# Computed values for crystals that contain phosphorus: Fermi velocity, density and volume per atom

Fermi velocity, density and volume per atom were calculated for 7 crystals that contain phosphorus with vdW-DF-cx in SIESTA 5.4.2 and are collected below. Unlike the other columns, the mean atomic mass needs no calculation. The formula gives it.

```
crystal     structure  mean Fermi velocity (×10⁵ m/s)  density (g/cm³)  mean atomic mass (u)  volume per atom (Å³)
Rh2P     antifluorite                             8.5            9.355                 78.93                  14.0
Pb2PH            P3m1                             5.8            7.860                111.60                  23.6
ZnSiAsP           R3m                             4.4            3.987                 49.84                  20.8
AlAuPCl           R3m                             4.7            6.203                 72.59                  19.4
In2PN           P-6m2                             2.3            4.708                 68.66                  24.2
AlAsPN          P-6m2                             3.1            3.639                 36.72                  16.8
Ca2P             R-3m                             3.2            1.873                 37.04                  32.8
```

Which crystal has the highest Fermi velocity? It is Rh2P, at 8.5 ×10⁵ m/s. The lowest belongs to In2PN, at 2.3 ×10⁵ m/s. The density and the Fermi velocity tend to rise together in this table. A crystal with a higher density will most often have a higher Fermi velocity. A few may break the pattern. Here is a case that breaks the rule. In2PN has a density of 4.708 g/cm³, Ca2P one of 1.873 g/cm³. So the density is higher for In2PN. Its Fermi velocity is 2.3 ×10⁵ m/s, though, and that is lower than 3.2 ×10⁵ m/s for Ca2P.